For 9 films that contain silicon, we calculated the work function and density of states near the Fermi level with LDA in GPAW, and the results are gathered in the table below. The crystal structures were not relaxed with the same method. That step had already been done with PBE.

| crystal | crystal structure | film | work function (eV) | DOS within 0.2 eV of the Fermi level (states/eV per atom) |
|---|---|---|---|---|
| MoSi2C3(010) | Imm2 | 14.5 Å | 5.49 | 0.38 |
| Pd2SiGe(100) | Pmn2_1 | 3.5 Å | 5.03 | 0.42 |
| NiPtSi2(110) | Pmc2_1 | 9.0 Å | 4.99 | 0.38 |
| TaIrSi2(100) | Pmn2_1 | 6.2 Å | 4.89 | 0.65 |
| TiTaSi4(100) | Amm2 | 5.3 Å | 4.81 | 0.66 |
| TiSi2(001) | Cmcm | 8.9 Å | 4.68 | 0.37 |
| ScNbSi4(010) | Amm2 | 5.5 Å | 4.61 | 0.84 |
| NbSi2(0001) | P6_422 | 11.0 Å | 4.32 | 0.79 |
| Ti2Ru2SiC(001) | – | 7 Å, C at the surface | 3.48 | 0.71 |

There is a general tendency for the work function to be smaller in crystals whose density of states near the Fermi level is higher. Compare Pd2SiGe(100) with TiSi2(001). Although the density of states near the Fermi level of Pd2SiGe(100) (0.42 states/eV per atom) is higher than that of TiSi2(001) (0.37 states/eV per atom), the work function of Pd2SiGe(100) (5.03 eV) is larger than that of TiSi2(001) (4.68 eV). ScNbSi4(010) and Ti2Ru2SiC(001) form a further exception. The density of states near the Fermi level of ScNbSi4(010) is higher (0.84 states/eV per atom against 0.71 states/eV per atom for Ti2Ru2SiC(001)), while the work function of ScNbSi4(010) is larger, with 4.61 eV against 3.48 eV. Among these crystals, ScNbSi4(010) has the highest density of states near the Fermi level, at 0.84 states/eV per atom, and TiSi2(001) the lowest density of states near the Fermi level, at 0.37 states/eV per atom.